## Computed values for crystals of space group Immm: density, volume per atom and formation energy

For 6 crystals of space group Immm I ran SevenNet-0 calculations in SevenNet 0.13.0. The table shows the resulting density, volume per atom and formation energy. The mean atomic mass isn't a calculated result. It follows directly from the formula.

| crystal | mean atomic mass (u) | density (g/cm³) | volume per atom (Å³) | formation energy (eV/atom) |
|---|---|---|---|---|
| CuBiO2 | 76.13 | 7.5 | 16.939 | -0.921 |
| TiNbB4 | 30.67 | 5.6 | 9.028 | -0.936 |
| Ba2SrCaO8 | 44.20 | 4.7 | 15.596 | -1.853 |
| SiGe3O8 | 31.16 | 5.6 | 9.301 | -1.884 |
| ZrSi3O8 | 25.29 | 4.5 | 9.320 | -2.641 |
| Zr2NbO6 | 41.26 | 6.2 | 11.104 | -2.960 |

Of all the entries, CuBiO2 comes out with the largest volume per atom (16.939 Å³), while the smallest volume per atom belongs to TiNbB4 (9.028 Å³). The volume per atom and the mean atomic mass follow each other fairly well: a larger volume per atom mostly means a higher mean atomic mass, with some exceptions. I'd point to ZrSi3O8 and TiNbB4 as one exception. The volume per atom is 9.320 Å³ for ZrSi3O8 and 9.028 Å³ for TiNbB4, while the mean atomic mass is 25.29 u for ZrSi3O8 and 30.67 u for TiNbB4, so the mean atomic mass of ZrSi3O8 is lower despite its larger volume per atom.